### Elastic constant C44, density, bulk modulus and shear modulus for a set of crystals that contain oxygen

The table lists elastic constant C44, density, bulk modulus and shear modulus for 6 crystals that contain oxygen, calculated with MACE-MPA-0 in MACE.

| crystal | structure | C44 (GPa) | density (g/cm³) | bulk modulus (GPa) | shear modulus (GPa) |
|---|---|---|---|---|---|
| BaSrHfGeO6 | F-43m | 107 | 7.268 | 159 | 98.76 |
| Li2NiAuO4 | I-4m2 | 69 | 7.021 | 114 | 61.25 |
| LaGdV2O8 | I-4m2 | 37 | 4.869 | 114 | 38.56 |
| ScCrAu2O4 | P-3m1 | 30 | 8.596 | 129 | 46.33 |
| MgZn8CdO10 | P3m1 | 30 | 5.321 | 122 | 36.22 |
| Cs2K3CuTeO2 | P-4m2 | 6 | 3.300 | 20 | 8.67 |

- The density ranges from 3.300 g/cm³ for Cs2K3CuTeO2 to 8.596 g/cm³ for ScCrAu2O4.
- The data show a tendency for bulk modulus to increase with density: entries with a higher density mostly have a higher bulk modulus.
- Li2NiAuO4 and MgZn8CdO10 do not follow this tendency. Li2NiAuO4 has the higher density (7.021 g/cm³ against 5.321 g/cm³), but its bulk modulus is lower (114 GPa against 122 GPa).